**Crystals of space group Cm: band gap, effective electron mass and effective hole mass**

The table below lists the band gap, effective electron mass and effective hole mass of 9 crystals of space group Cm, calculated with rev-vdW-DF2 in Quantum ESPRESSO 7.5. The column for mean atomic mass requires no calculation, since it is determined by the chemical formula.

```
crystal    band gap (eV)  electron mass (mₑ)  hole mass (mₑ)  mean atomic mass (u)
MgGeO2             1.460                 0.8            1.75                  32.2
CdSnIBr3           1.943                 0.5            1.12                  99.6
Sn8TeO7            1.015                 0.7            0.89                  74.3
Hg4Se3S            0.742                 0.3            0.62                 133.9
ZnPb3O4            0.788                 0.6            0.50                  93.9
Ge4Te2SeS          0.427                 0.2            0.31                  82.1
As4Te3S3           0.373                 0.2            0.29                  77.9
BiSbTe2S           0.552                 0.2            0.27                 123.6
Ga2InSe3           0.329                 0.1            0.12                  81.9
```

As a rule, though not without exceptions, a larger effective hole mass is accompanied by a larger band gap. A counterexample is provided by MgGeO2 and CdSnIBr3. The former has the larger effective hole mass, 1.75 mₑ as opposed to 1.12 mₑ, but the smaller band gap, 1.460 eV as opposed to 1.943 eV. Of all crystals listed, CdSnIBr3 shows the largest band gap (1.943 eV). At the other end of the range stands Ga2InSe3, with 0.329 eV.